### Crystals that contain phosphorus: effective hole mass, volume per atom and band gap

The effective hole mass, volume per atom and band gap given here for 11 crystals that contain phosphorus were obtained by calculation, using rev-vdW-DF2 as implemented in Quantum ESPRESSO.

<table>
<tr><th>crystal</th><th>structure</th><th>hole mass (mₑ)</th><th>volume per atom (Å³)</th><th>band gap (eV)</th></tr>
<tr><td>GeP</td><td>C2/m</td><td>0.283</td><td>20.71</td><td>0.36</td></tr>
<tr><td>PCl2</td><td>P-1</td><td>1.291</td><td>26.95</td><td>2.15</td></tr>
<tr><td>AgBiP2Se6</td><td>R-3</td><td>1.533</td><td>25.73</td><td>1.11</td></tr>
<tr><td>PBr2</td><td>P-1</td><td>1.300</td><td>30.66</td><td>1.81</td></tr>
<tr><td>AlB3PN3</td><td>Imm2</td><td>0.553</td><td>11.44</td><td>1.16</td></tr>
<tr><td>AlSnPS</td><td>P3m1</td><td>0.312</td><td>24.44</td><td>0.72</td></tr>
<tr><td>LiPO3</td><td>R3m</td><td>2.382</td><td>15.71</td><td>3.07</td></tr>
<tr><td>CdPSe3</td><td>R-3</td><td>0.939</td><td>24.95</td><td>1.05</td></tr>
<tr><td>B6PN5</td><td>P-6m2</td><td>0.089</td><td>10.18</td><td>0.42</td></tr>
<tr><td>AlBP2</td><td>Pmm2</td><td>0.515</td><td>19.12</td><td>0.49</td></tr>
<tr><td>B4PN3</td><td>Imm2</td><td>0.778</td><td>10.81</td><td>1.38</td></tr>
</table>

The largest effective hole mass in the table belongs to LiPO3, at 2.382 mₑ. The smallest belongs to B6PN5, at 0.089 mₑ. In most cases, a crystal whose band gap is larger also has an effective hole mass that is larger, although there are exceptions. Not every pair follows the trend. PCl2, whose band gap is larger than that of AgBiP2Se6 (2.15 eV versus 1.11 eV), has an effective hole mass of 1.291 mₑ, which is smaller than the 1.533 mₑ found for AgBiP2Se6. Likewise, AlB3PN3 has a larger band gap than CdPSe3 (1.16 eV and 1.05 eV), yet the effective hole mass of AlB3PN3 (0.553 mₑ) is smaller than the effective hole mass of CdPSe3 (0.939 mₑ).